This memo covers 10 point defects in crystals that contain nickel. For each, density of states near the Fermi level and distance to the site's neighbours were calculated with r2SCAN, using the unnamed code.

| crystal | crystal structure | defect | DOS within 0.4 eV of the Fermi level (states/eV per atom) | mean distance to neighbours (Å) |
|---|---|---|---|---|
| Ni2Ge | P6_3/mmc | Co-doped, cell of 36 atoms | 0.6 | 2.600 |
| AlNi | CsCl type | 12.5% Ga | 0.4 | 2.485 |
| MnNi3 | Cu3Au type | Pt-doped, cell of 32 atoms | 0.7 | 2.568 |
| Ti2Al9Ni2Cu2 | P3m1 | 16.7% Co | 0.4 | 2.599 |
| TiNi | P2_1/m | 25% Ag, −1.5% biaxial strain in the (010) plane | 1.0 | 2.687 |
| SrGa2NiPt | P4/nmm | Cu-doped, cell of 30 atoms | 0.5 | 2.457 |
| Mn2Fe3Ni7 | Fmmm | 7.14% Ag | 0.6 | 2.632 |
| AlGa8Ni6 | R-3 | Zn-doped, cell of 30 atoms | 0.3 | 2.437 |
| In2Ni3S2 | R-3m | Al-doped, cell of 28 atoms | 0.4 | 2.596 |
| Al5Ni2Cu3 | Cm | 25% Co | 0.3 | 2.558 |

In most cases, a higher density of states near the Fermi level goes with a larger distance to the site's neighbours. Pt-doped MnNi3 and Ti2Al9Ni2Cu2 with 16.7% Co go against this. Pt-doped MnNi3 has the higher density of states near the Fermi level (0.7 states/eV per atom against 0.4 states/eV per atom), yet its distance to the site's neighbours is smaller: 2.568 Å against 2.599 Å. The same kind of exception occurs for Cu-doped SrGa2NiPt and Al-doped In2Ni3S2. Cu-doped SrGa2NiPt has the higher density of states near the Fermi level, 0.5 states/eV per atom compared with 0.4 states/eV per atom. Its distance to the site's neighbours, however, is smaller, 2.457 Å compared with 2.596 Å. TiNi with 25% Ag has the largest distance to the site's neighbours in the table, at 2.687 Å. Zn-doped AlGa8Ni6 has the smallest, at 2.437 Å.